### Density of states near the Fermi level, degree of spin polarisation near the Fermi level and net spin moment per atom in a set of crystals of space group Amm2

The table below lists the density of states near the Fermi level, degree of spin polarisation near the Fermi level and net spin moment per atom of 18 crystals of space group Amm2, as calculated with PBEsol in VASP. Before the calculations, the structures were relaxed with PBE. The mean atomic mass given in the table is derived from the composition rather than from the calculations.

```
crystal      DOS within 0.2 eV of the Fermi level (states/eV per atom)  mean atomic mass (u)  degree of spin polarisation (%)  net moment per atom (μB)
MgMnSn2H6                                                          0.3                    32                            39.67                      0.25
MgFeSn2H6                                                          0.3                    32                            34.90                      0.14
VMoO5                                                              0.4                    32                            57.68                      0.09
FePdB2                                                             0.4                    46                            16.59                      0.36
FeNiB2                                                             0.4                    34                             6.23                      0.28
Al3CoCuRu                                                          0.5                    51                             7.89                      0.07
FeCoB2                                                             0.6                    34                            33.01                      0.20
Co3PtSi2Ge2                                                        0.7                    72                            44.16                      0.18
Zr2VRu3Si3                                                         0.7                    69                            14.89                      0.11
Co2Cu3AgSn2                                                        0.7                    82                            32.85                      0.21
Co9Cu                                                              0.8                    59                            59.90                      1.45
MnFeCoPt                                                           0.8                    91                            54.24                      2.21
Co9Ag                                                              0.8                    64                            62.02                      1.47
Fe3CoNiPd                                                          0.9                    65                            66.21                      1.77
MnFeCoPd                                                           0.9                    69                            62.62                      2.18
Fe3CoNiPt                                                          0.9                    80                            58.77                      1.77
MnFeCoNi                                                           1.0                    57                            60.75                      2.12
Fe4CoNi                                                            1.0                    57                            65.53                      2.17
```

The extremes of the net spin moment per atom in this set are MnFeCoPt, at 2.21 μB, and Al3CoCuRu, at 0.07 μB, the former being the largest and the latter the smallest. As a rule, those crystals whose net spin moment per atom is larger also have a density of states near the Fermi level that is higher. Not every crystal fits. MgMnSn2H6 has a larger net spin moment per atom than Zr2VRu3Si3 (0.25 μB against 0.11 μB), but a lower density of states near the Fermi level (0.3 states/eV per atom against 0.7 states/eV per atom). Along the series MnFeCoNi 2.12 μB, MnFeCoPd 2.18 μB, MnFeCoPt 2.21 μB, which differ only in one element from the same group, the net spin moment per atom becomes larger at each step.